# Results: Grüneisen parameter, formation energy and mean nearest-neighbour distance of crystals that contain carbon

Below are the Grüneisen parameter, formation energy and mean nearest-neighbour distance of 11 crystals that contain carbon. Every value was computed with PET-OMAD-S using UPET 0.3.1.

| crystal | structure | Grüneisen parameter at 300 K | formation energy (eV/atom) | mean nearest-neighbour distance (Å) |
|---|---|---|---|---|
| ZrHf2C3 | I4/mmm | 1.6 | −0.983 | 2.3027 |
| ZrHf2C2N | I4mm | 1.7 | −1.361 | 2.2775 |
| ZrWC2 | P-6m2 | 1.8 | −0.210 | 2.2344 |
| NbC | NiAs type | 1.7 | −0.568 | 2.2224 |
| HfTi3C4 | Pm-3m | 1.6 | −0.894 | 2.1961 |
| TiNb2C3 | Immm | 2.0 | −0.764 | 2.1858 |
| HfTi2C3 | I4/mmm | 1.5 | −0.904 | 2.1311 |
| TiVC2 | P-6m2 | 1.3 | −0.486 | 2.0295 |
| TaSi2C3 | I-4m2 | 0.3 | 0.024 | 1.9355 |
| SiC | zinc blende | 0.7 | −0.274 | 1.8870 |
| SiC | P6_3mc | 0.7 | −0.271 | 1.8861 |

A larger mean nearest-neighbour distance tends to go with a larger Grüneisen parameter, although not in every case. Comparing ZrHf2C3 and TiNb2C3 shows an exception. The mean nearest-neighbour distance is larger for ZrHf2C3 (2.3027 Å) than for TiNb2C3 (2.1858 Å). The Grüneisen parameter, however, is smaller for ZrHf2C3 (1.6) than for TiNb2C3 (2.0). Averaged over the 3 entries that contain silicon, the Grüneisen parameter comes to 0.6, against 1.6 for the remaining crystals. TiNb2C3 has the largest Grüneisen parameter in the table, at 2.0, while TaSi2C3 has the smallest Grüneisen parameter, at 0.3.